### Calculated maximum atomic spin moment and gap between filled and empty levels for point defects in crystals that contain oxygen

Each row is one of 9 point defects in crystals that contain oxygen. The columns give the maximum atomic spin moment and gap between filled and empty levels. These are calculated values, obtained with PBEsol in VASP 6.6.1.

| crystal | crystal structure | defect | max. spin moment of an atom (μB) | gap between filled and empty levels (eV) |
|---|---|---|---|---|
| Zr3HfO8 | Pmm2 | Li interstitial, cell of 25 atoms | 0.182 | 0.000 |
| TiNiO3 | R-3 | Ta-doped, cell of 40 atoms | 1.449 | 0.000 |
| ScAl2InO6 | R3 | Zn-doped, cell of 40 atoms | 0.103 | 0.000 |
| Y2Mn2O7 | Fd-3m | Mn vacancy, cell of 43 atoms | 2.689 | 0.000 |
| MgAl2O4 | Cmcm | Cd-doped, cell of 70 atoms | 0.222 | 0.172 |
| Zr2N2O | Immm | 10% V, +3% biaxial strain in the (100) plane | 0.852 | 0.230 |
| ZnSnO3 | C2/m | 8.33% N | 0.529 | 0.311 |
| YNbO4 | P2/c | 6.25% N | 0.411 | 0.680 |
| MgZn4O5 | C2/m | Ni-doped, cell of 30 atoms | 1.513 | 0.940 |

Knowing the gap between filled and empty levels of a crystal here does not help predict its maximum atomic spin moment.